We report the maximum gap near the Fermi level and distance to the site's neighbours of 13 point defects in crystals that contain oxygen, calculated at the PBEsol level with the unnamed code.

| crystal | crystal structure | defect | max. gap near the Fermi level (eV) | mean distance to neighbours (Å) |
|---|---|---|---|---|
| CaTiGeO5 | C2/c | S-doped, cell of 32 atoms | 2.51 | 2.11 |
| HfTiO4 | I-4m2 | Nb-doped, cell of 30 atoms | 2.61 | 2.00 |
| Al4SnO8 | C2/m | 12.5% Pb | 1.57 | 2.28 |
| LiNbO2 | P6_3/mmc | As-doped, cell of 32 atoms | 1.17 | 2.48 |
| TiSnPb2O6 | P4mm | In-doped, cell of 40 atoms | 2.22 | 2.17 |
| GeO2 | P3_121 | Te-doped, cell of 27 atoms | 2.96 | 1.97 |
| MgSiO3 | Pnma | S-doped, cell of 40 atoms | 4.14 | 2.19 |
| TiSi2O6 | C222 | Ta-doped, cell of 36 atoms | 3.41 | 1.90 |
| SiO2 | I-42d | Ge-doped, cell of 24 atoms | 2.11 | 2.43 |
| TaNbAl2O8 | Cm | Ge-doped, cell of 36 atoms | 3.71 | 1.91 |
| LiNbO3 | R3c | Ca-doped, cell of 40 atoms | 2.95 | 2.36 |
| Ba3SrTa2O9 | P6_3/m | N-doped, cell of 30 atoms | 2.66 | 2.15 |
| TiO2 | rutile | 6.25% La | 1.96 | 2.30 |

The maximum gap near the Fermi level and the distance to the site's neighbours broadly move in opposite directions: where the maximum gap near the Fermi level is larger, the distance to the site's neighbours is mostly smaller. For S-doped MgSiO3 and Nb-doped HfTiO4 the pattern is reversed: S-doped MgSiO3 leads in maximum gap near the Fermi level (4.14 eV against 2.61 eV), yet its distance to the site's neighbours is larger (2.19 Å against 2.00 Å). Ca-doped LiNbO3 and In-doped TiSnPb2O6 do not follow the tendency either, since Ca-doped LiNbO3 has the larger maximum gap near the Fermi level (2.95 eV vs. 2.22 eV) while its distance to the site's neighbours is larger than that of In-doped TiSnPb2O6 (2.36 Å vs. 2.17 Å). As-doped LiNbO2 shows the largest distance to the site's neighbours in the table, at 2.48 Å, while Ta-doped TiSi2O6 shows the smallest, at 1.90 Å.